The table lists 7 arsenic-doped crystals together with their substitution energy and density of states near the Fermi level, as calculated with r2SCAN in VASP 6.6.1.

```json
[
  {"crystal": "Nb3Sb", "crystal structure": "Pm-3n", "defect": "As-doped, cell of 32 atoms", "substitution energy (eV)": -0.15, "DOS within 0.4 eV of the Fermi level (states/eV per atom)": 0.655},
  {"crystal": "CoNiSi2", "crystal structure": "Pmc2_1", "defect": "As-doped, cell of 32 atoms", "substitution energy (eV)": 0.52, "DOS within 0.4 eV of the Fermi level (states/eV per atom)": 0.297},
  {"crystal": "La2Sb", "crystal structure": "I4/mmm", "defect": "As-doped, cell of 30 atoms", "substitution energy (eV)": -0.18, "DOS within 0.4 eV of the Fermi level (states/eV per atom)": 1.077},
  {"crystal": "PtSi", "crystal structure": "Pnma", "defect": "As-doped, cell of 32 atoms", "substitution energy (eV)": 1.23, "DOS within 0.4 eV of the Fermi level (states/eV per atom)": 0.252},
  {"crystal": "Mo3Si5Ge", "crystal structure": "Fmm2", "defect": "As-doped, cell of 27 atoms", "substitution energy (eV)": 0.98, "DOS within 0.4 eV of the Fermi level (states/eV per atom)": 0.153},
  {"crystal": "Si3Ge2C", "crystal structure": "Cm", "defect": "As-doped, cell of 36 atoms", "substitution energy (eV)": -0.75, "DOS within 0.4 eV of the Fermi level (states/eV per atom)": 0.089},
  {"crystal": "AlCo2Si2", "crystal structure": "P-3m1", "defect": "As-doped, cell of 45 atoms", "substitution energy (eV)": 1.03, "DOS within 0.4 eV of the Fermi level (states/eV per atom)": 0.300}
]
```

We see no clear relation between the substitution energy and the density of states near the Fermi level in this table. The substitution energy is highest for As-doped PtSi and lowest for As-doped Si3Ge2C, with values of 1.23 eV and -0.75 eV. The defect energies are for neutral defects, with atoms exchanged with the pure elements.